### Crystals of two elements and their density and volume per atom

For this table we took 12 crystals of two elements and ran AM05 calculations in VASP 6.6.1 to get their density and volume per atom. Unlike the other columns, the mean atomic mass needed no calculation, since the formula fixed it.

| crystal | density (g/cm³) | volume per atom (Å³) | mean atomic mass (u) |
|---|---|---|---|
| CaSi2 (R-3m) | 2.431 | 21.9 | 32 |
| VO2 (fluorite) | 5.317 | 8.6 | 28 |
| CdTe (zinc blende) | 5.749 | 34.7 | 120 |
| VC (rock salt) | 6.014 | 8.7 | 31 |
| BeNi (CsCl type) | 6.518 | 8.6 | 34 |
| ZnTe (NiAs type) | 6.991 | 22.9 | 96 |
| Nb3Al (Pm-3n) | 7.398 | 17.2 | 76 |
| TaTe2 (Pa-3) | 9.303 | 25.9 | 145 |
| ZnAg (CsCl type) | 9.484 | 15.2 | 87 |
| Au2S (Pn-3m) | 9.793 | 24.1 | 142 |
| CoPd (WC type) | 10.811 | 12.7 | 83 |
| HfTa (P4/mmm) | 15.338 | 19.5 | 180 |

Looking down the density column, HfTa came out on top with 15.338 g/cm³, while CaSi2 was at the other end with 2.431 g/cm³. We saw density follow mean atomic mass in the main, so that a higher mean atomic mass usually went with a higher density.

An exception we marked was CdTe. Its mean atomic mass of 120 u was higher than the 76 u of Nb3Al, but its density of 5.749 g/cm³ came out lower than the 7.398 g/cm³ of Nb3Al. The atoms of CdTe were heavier than those of Nb3Al, yet CdTe came out less dense. That was because each atom occupied more volume, 34.7 Å³ compared with 17.2 Å³. Another case like that was TaTe2 versus CoPd. The mean atomic mass of TaTe2 came out at 145 u and that of CoPd at 83 u, so TaTe2 was ahead there, but the density of TaTe2 was lower at 9.303 g/cm³, compared with 10.811 g/cm³ for CoPd. The lower density of TaTe2 compared with CoPd came entirely from volume. Its atoms took up 25.9 Å³ each, against 12.7 Å³ for CoPd, which outweighed their greater mass.